Using CHGNet 0.3.0 as implemented in the chgnet package, we computed the density and mean nearest-neighbour distance of 10 crystals of three elements. The table below summarizes these values. The mean atomic mass is included for reference and is obtained from the formula alone, not from the calculations.

| crystal | structure | density (g/cm³) | mean atomic mass (u) | mean nearest-neighbour distance (Å) |
|---|---|---|---|---|
| TiPtSi | half-Heusler | 8.806 | 90.3 | 2.55 |
| Hf3TiO8 | P-43m | 9.039 | 59.3 | 2.00 |
| In2Ge2O7 | Fd-3m | 6.681 | 44.3 | 1.98 |
| WSnO4 | Pnna | 7.023 | 61.1 | 1.96 |
| Ti5CN4 | Immm | 5.261 | 30.7 | 2.12 |
| Hf3NbO8 | Amm2 | 9.311 | 63.0 | 2.06 |
| LiZnP | half-Heusler | 3.643 | 34.4 | 2.48 |
| LuPtSb | half-Heusler | 11.719 | 163.9 | 2.83 |
| LiAlO2 | R-3m | 3.293 | 16.5 | 1.98 |
| Ca2PdO3 | Immm | 4.783 | 39.1 | 2.11 |

The density ranges from 3.293 g/cm³ for LiAlO2 up to 11.719 g/cm³ for LuPtSb. The density and the mean atomic mass largely move together, so a higher density mostly comes with a higher mean atomic mass.

The trend does not hold for Hf3TiO8 and TiPtSi. Although the density of Hf3TiO8, 9.039 g/cm³, is higher than that of TiPtSi, 8.806 g/cm³, its mean atomic mass is lower, at 59.3 u against 90.3 u. The density of a crystal follows from two quantities, the mean atomic mass and the volume per atom. Dividing the first, in u, by the second, in Å³, and multiplying by 1.6605 yields g/cm³.